**Calculated transverse speed of sound, estimated Vickers hardness and elastic constant C12 for crystals of space group I-4m2 that contain phosphorus**

We calculated the transverse speed of sound, estimated Vickers hardness and elastic constant C12 of 13 crystals of space group I-4m2 that contain phosphorus with PET-OMat-S+D3(BJ), using UPET, and the results are collected in the table. The mean atomic mass in the table is taken from the formula rather than from the calculations.

| crystal | transverse speed of sound (km/s) | mean atomic mass (u) | estimated Vickers hardness (GPa) | C12 (GPa) |
|---|---|---|---|---|
| Al6GaP7 | 4.267 | 32 | 7.2 | 35 |
| Al2GaP2N | 4.245 | 33 | 9.3 | 45 |
| Al2BAsP2 | 4.091 | 34 | 7.9 | 40 |
| Al5As2P3 | 3.842 | 38 | 6.6 | 35 |
| Al2GaAsP2 | 3.625 | 43 | 6.8 | 31 |
| Al5Sb2P3 | 3.243 | 47 | 5.3 | 31 |
| Al2InAsP2 | 3.169 | 51 | 5.6 | 34 |
| Al2GaSbP2 | 3.138 | 51 | 5.5 | 29 |
| Al2InAs2P | 2.901 | 58 | 5.2 | 33 |
| GaIn2P3 | 2.776 | 65 | 5.3 | 30 |
| AlIn2As2P | 2.514 | 73 | 4.5 | 29 |
| In2BAs2P | 2.493 | 70 | 5.0 | 37 |
| GaIn2As2P | 2.347 | 80 | 4.3 | 28 |

The highest elastic constant C12 in the table belongs to Al2GaP2N, at 45 GPa, and the lowest to GaIn2As2P, at 28 GPa. There is a tendency here: where the estimated Vickers hardness is higher, the elastic constant C12 is mostly higher as well. Al2GaAsP2 does not fit this tendency: its estimated Vickers hardness is higher than that of In2BAs2P (6.8 GPa against 5.0 GPa), yet its elastic constant C12 is lower (31 GPa against 37 GPa).